The table that follows reports the substitution energy and density of states near the Fermi level of 6 aluminium-doped crystals, each calculated with PBEsol in VASP 6.6.1.

| crystal | crystal structure | defect | substitution energy (eV) | DOS within 0.4 eV of the Fermi level (states/eV per atom) |
|---|---|---|---|---|
| Si2GeC | Pmn2_1 | Al-doped, cell of 32 atoms | -0.85 | 0.14 |
| Ga2CuSiN4 | P-6m2 | Al-doped, cell of 32 atoms | 0.05 | 0.23 |
| Cu | fcc | Al-doped, cell of 27 atoms | -0.62 | 0.28 |
| CoNi2S4 | spinel | Al-doped, cell of 28 atoms | -0.23 | 0.55 |
| Ti5Si3 | P6_3/mcm | Al-doped, cell of 48 atoms | 1.57 | 0.70 |
| Nb3Ga | Pm-3n | Al-doped, cell of 32 atoms | 0.10 | 1.25 |

Of all the entries, Al-doped Nb3Ga reaches the highest density of states near the Fermi level, 1.25 states/eV per atom, whereas Al-doped Si2GeC shows the lowest, 0.14 states/eV per atom. There is a broad tendency for the density of states near the Fermi level to be higher in crystals whose substitution energy is higher. Compare Al-doped Ga2CuSiN4 with Al-doped Cu. The substitution energy is higher for Al-doped Ga2CuSiN4 (0.05 eV against -0.62 eV), but the density of states near the Fermi level of Al-doped Ga2CuSiN4 is lower (0.23 states/eV per atom against 0.28 states/eV per atom).

The defects studied carry no charge, and their energies are for atoms exchanged with the pure elements.